# Elastic constant C33, Poisson's ratio and Debye temperature of crystals that contain niobium, calculated values

The table lists the elastic constant C33, Poisson's ratio and Debye temperature of 8 crystals that contain niobium, calculated with SevenNet-0 in SevenNet 0.13.0.

| crystal | structure | C33 (GPa) | Poisson's ratio | elastic Debye temperature (K) |
|---|---|---|---|---|
| NbCr2C3 | P-3m1 | 330 | 0.383 | 537.4 |
| TaNbCo6 | P4/mmm | 279 | 0.374 | 351.2 |
| ZrTiNbO6 | P3m1 | 272 | 0.324 | 583.0 |
| Sr2ZrNbO6 | P4/mmm | 304 | 0.302 | 503.6 |
| NbSi5C6 | P3m1 | 393 | 0.290 | 763.0 |
| NbAlPb2O6 | P4/mmm | 247 | 0.281 | 460.4 |
| K2NbVO6 | P4/mmm | 365 | 0.258 | 691.8 |
| K2NbSbO6 | P4/mmm | 352 | 0.224 | 653.3 |

The highest elastic constant C33 in the table belongs to NbSi5C6 (393 GPa). The lowest belongs to NbAlPb2O6 (247 GPa). Debye temperature and elastic constant C33 broadly go together in this set, with a higher Debye temperature usually matched by a higher elastic constant C33. The tendency does not hold for ZrTiNbO6 and Sr2ZrNbO6. Although ZrTiNbO6 has a higher Debye temperature (583.0 K, against 503.6 K for Sr2ZrNbO6), its elastic constant C33 of 272 GPa is lower than the 304 GPa of Sr2ZrNbO6.